The net spin moments per atom shown for these 6 crystals of space group R-3c are calculated values, obtained with LDA in VASP. These calculations start from structures that had already been relaxed with PBEsol. No calculation is behind the mean atomic mass. The formula of each crystal determines it.

```
crystal  mean atomic mass (u)  net moment per atom (μB)
Fe2O3                      32                       0.4
NiCO3                      24                       0.0
FeBO3                      23                       0.8
CrBO3                      22                       0.6
VBO3                       22                       0.4
TiBO3                      21                       0.2
```

No clear link between net spin moment per atom and mean atomic mass emerges from these rows. The largest net spin moment per atom in the table belongs to FeBO3, at 0.8 μB, and the smallest net spin moment per atom to NiCO3, at 0.0 μB.